**Calculated change in volume per atom, distance to the site's neighbours and maximum atomic spin moment of point defects in crystals that contain oxygen**

Calculations with PBEsol, carried out in the unnamed code, gave the change in volume per atom, distance to the site's neighbours and maximum atomic spin moment of 15 point defects in crystals that contain oxygen shown in the table.

<table>
<tr><th>crystal</th><th>crystal structure</th><th>defect</th><th>change in volume (%)</th><th>mean distance to neighbours (Å)</th><th>max. spin moment of an atom (μB)</th></tr>
<tr><td>Hf2TiVO8</td><td>Pm</td><td>P-doped, cell of 24 atoms</td><td>−6.916</td><td>2.140</td><td>0.61</td></tr>
<tr><td>SnO2</td><td>Pbcn</td><td>12.5% Mn</td><td>−3.213</td><td>1.927</td><td>2.51</td></tr>
<tr><td>PbO2</td><td>Pbcn</td><td>Ga-doped, cell of 24 atoms</td><td>−2.809</td><td>2.010</td><td>0.43</td></tr>
<tr><td>NaNiO2</td><td>C2/m</td><td>25% N</td><td>−1.773</td><td>1.910</td><td>0.73</td></tr>
<tr><td>VO2</td><td>P4_2/mnm</td><td>12.5% Co</td><td>−1.604</td><td>1.900</td><td>0.75</td></tr>
<tr><td>BaTiO3</td><td>R3m</td><td>Na-doped, cell of 45 atoms</td><td>−0.961</td><td>2.821</td><td>0.04</td></tr>
<tr><td>MgTa2O6</td><td>P4_2/mnm</td><td>Ru-doped, cell of 36 atoms</td><td>−0.789</td><td>1.950</td><td>1.61</td></tr>
<tr><td>NbVO4</td><td>Imm2</td><td>6.25% N</td><td>−0.433</td><td>1.792</td><td>1.10</td></tr>
<tr><td>Ta2NiO6</td><td>P4_2/mnm</td><td>12.5% Cr</td><td>−0.014</td><td>1.992</td><td>2.47</td></tr>
<tr><td>Ba2TiRuO6</td><td>Fm-3m</td><td>Ta-doped, cell of 40 atoms</td><td>1.086</td><td>1.980</td><td>0.93</td></tr>
<tr><td>ZrHfTi2O8</td><td>Cmm2</td><td>Bi-doped, cell of 48 atoms</td><td>1.389</td><td>2.191</td><td>0.11</td></tr>
<tr><td>ZnAl2O4</td><td>spinel</td><td>Se-doped, cell of 56 atoms</td><td>2.007</td><td>2.159</td><td>0.35</td></tr>
<tr><td>YGaO3</td><td>Pnma</td><td>Cd-doped, cell of 40 atoms</td><td>2.587</td><td>2.164</td><td>0.17</td></tr>
<tr><td>MgO2</td><td>Pa-3</td><td>Bi-doped, cell of 48 atoms</td><td>3.856</td><td>2.345</td><td>0.43</td></tr>
<tr><td>Cd2SiGeO6</td><td>R3</td><td>Bi-doped, cell of 40 atoms</td><td>4.974</td><td>2.196</td><td>0.12</td></tr>
</table>

The maximum atomic spin moment ranged from 0.04 μB for Na-doped BaTiO3 to 2.51 μB for SnO2 with 12.5% Mn. The maximum atomic spin moment tended to be smaller where the distance to the site's neighbours was larger, with some exceptions. An exception was Ta2NiO6 with 12.5% Cr, whose distance to the site's neighbours of 1.992 Å exceeded the 1.910 Å of NaNiO2 with 25% N, while its maximum atomic spin moment of 2.47 μB was larger than the 0.73 μB of NaNiO2 with 25% N.